We calculated the maximum atomic spin moments of 10 crystals that contain oxygen. The method was PBEsol. The calculations ran in VASP 6.6.1. All structures had already been relaxed with PBE. The calculations here used those structures. Do not count the mean atomic mass among the results. You can work it out from the formula.

| crystal | structure | max. spin moment of an atom (μB) | mean atomic mass (u) |
|---|---|---|---|
| CaVO3 | cubic perovskite | 0.30 | 27.80 |
| FeO2 | Fd-3m | 1.81 | 29.28 |
| Fe3O4 | Fd-3m | 3.54 | 33.08 |
| HfTi2VO8 | Pmmm | 0.99 | 37.76 |
| YMnO3 | P6_3/mmc | 3.65 | 38.37 |
| KLaCrO4 | I4mm | 1.87 | 42.00 |
| MoO2 | P4_2/mnm | 1.76 | 42.65 |
| CdNi3Ge4O8 | Pm | 1.54 | 44.19 |
| MnCdO2 | Pmmm | 4.39 | 49.84 |
| SrCaIr2O6 | Amm2 | 0.08 | 60.81 |

Look at the maximum atomic spin moment and mean atomic mass columns side by side. No clear trend appears in this set. Start with the extremes. MnCdO2 has the largest maximum atomic spin moment in the table, at 4.39 μB. SrCaIr2O6 has the smallest, at 0.08 μB.